Computed Poisson's ratio, minimum optical phonon frequency and mean nearest-neighbour distance for a set of crystals of space group C2/m

We calculated the Poisson's ratio, minimum optical phonon frequency and mean nearest-neighbour distance of 9 crystals of space group C2/m with PET-MAD-S 1.6, using UPET 0.3.1, and collect the results in the table below. The mean atomic mass is determined by the composition and is therefore not an outcome of the calculations.

| crystal | Poisson's ratio | min. optical phonon at Γ (cm⁻¹) | mean nearest-neighbour distance (Å) | mean atomic mass (u) |
|---|---|---|---|---|
| TiTa2NbC4 | 0.22 | 105.19 | 2.20 | 68.84 |
| Sc5GaN6 | 0.20 | 99.70 | 2.20 | 31.55 |
| YSc5N6 | 0.17 | 171.97 | 2.21 | 33.14 |
| YSc4N5 | 0.17 | 175.47 | 2.22 | 33.88 |
| HfTaC2 | 0.23 | 87.14 | 2.25 | 95.87 |
| Zr5NbN6 | 0.27 | 87.36 | 2.26 | 52.76 |
| NbWSi2Ge2 | 0.16 | 154.22 | 2.66 | 79.70 |
| Ge3SnSe4 | 0.24 | -85.78 | 2.76 | 81.56 |
| CdPd2Pt | 0.37 | 81.72 | 2.78 | 130.08 |

- The Poisson's ratio ranges from 0.16 for NbWSi2Ge2 to 0.37 for CdPd2Pt.
- A higher minimum optical phonon frequency is, for most of the crystals, accompanied by a lower Poisson's ratio.
- For YSc4N5 and NbWSi2Ge2 the trend is reversed: YSc4N5 has the higher minimum optical phonon frequency of the two (175.47 cm⁻¹ against 154.22 cm⁻¹), while its Poisson's ratio is higher (0.17 against 0.16).
- The mean Poisson's ratio is 0.18 among the 3 crystals that contain scandium and 0.25 among the remaining ones.

In the table of phonon frequencies, negative entries denote imaginary frequencies, which indicate that the structure is not stable in this form.